Density of states near the Fermi level and mean nearest-neighbour distance in a set of crystals that contain selenium

Listed here are 12 crystals that contain selenium together with their density of states near the Fermi level and mean nearest-neighbour distance. The values come from LDA calculations run in VASP.

| crystal | DOS within 0.2 eV of the Fermi level (states/eV per atom) | mean nearest-neighbour distance (Å) |
|---|---|---|
| Ga2SeO2 (I4/mmm) | 0.182 | 2.182 |
| Cr2FeSe4 (C2/m) | 0.850 | 2.340 |
| WSe3 (ReO3 type) | 0.689 | 2.433 |
| ReSeS (P-6m2) | 0.768 | 2.454 |
| TaMoSe2S2 (P-6m2) | 0.438 | 2.477 |
| HfWSe2S2 (P-6m2) | 0.215 | 2.519 |
| ZrTiSe4 (I-4m2) | 0.291 | 2.542 |
| NbSe2 (R3m) | 0.853 | 2.581 |
| TiSn2Se6 (R-3) | 0.491 | 2.587 |
| Mg4P2Se (P4/mmm) | 0.427 | 2.601 |
| Cd4Te2SeS (C2/m) | 0.287 | 2.788 |
| Cd4Te3Se (R-3m) | 0.383 | 2.907 |

There is no clear connection between the mean nearest-neighbour distance and the density of states near the Fermi level of these crystals. For ReSeS and TaMoSe2S2, the mean nearest-neighbour distance is almost the same (2.454 Å against 2.477 Å), whereas the density of states near the Fermi level differs clearly (0.768 states/eV per atom against 0.438 states/eV per atom). The density of states near the Fermi level is highest for NbSe2 and lowest for Ga2SeO2, with values of 0.853 states/eV per atom and 0.182 states/eV per atom.